This table holds Young's modulus and longitudinal speed of sound for 14 crystals that contain silicon, all calculated in GPAW at the PBEsol level.

| crystal | Young's modulus (GPa) | longitudinal speed of sound (km/s) |
|---|---|---|
| TaSi2 (P6_222) | 362 | 6.6 |
| Si3GeC2 (Cmc2_1) | 277 | 9.0 |
| ZnSiN2 (R3m) | 239 | 8.0 |
| NbSiBi (P4/nmm) | 216 | 5.1 |
| Nb6SiPb (Pm-3) | 200 | 5.5 |
| Ti2ZnSi (Pmmm) | 163 | 6.4 |
| Be2SiGeAsP3 (P1) | 155 | 7.2 |
| HfSiC2 (P6_3mc) | 150 | 5.8 |
| LiInSi (half-Heusler) | 102 | 5.2 |
| BaSi2 (P-3m1) | 93 | 5.0 |
| GaInCdSiAs4 (I-4) | 85 | 4.6 |
| SrSi2 (P4_132) | 79 | 5.4 |
| Mg8SiSn3 (Pm-3m) | 73 | 5.1 |
| SiSe2 (P3_221) | 29 | 3.2 |

- As a rule, the Young's modulus is higher in crystals whose longitudinal speed of sound is higher.
- Compare HfSiC2 and NbSiBi: longitudinal speed of sound is 5.8 km/s and 5.1 km/s, Young's modulus is 150 GPa and 216 GPa. So HfSiC2 has the higher longitudinal speed of sound but the lower Young's modulus.
- At the top of the Young's modulus range is TaSi2 with 362 GPa. At the bottom is SiSe2 with 29 GPa.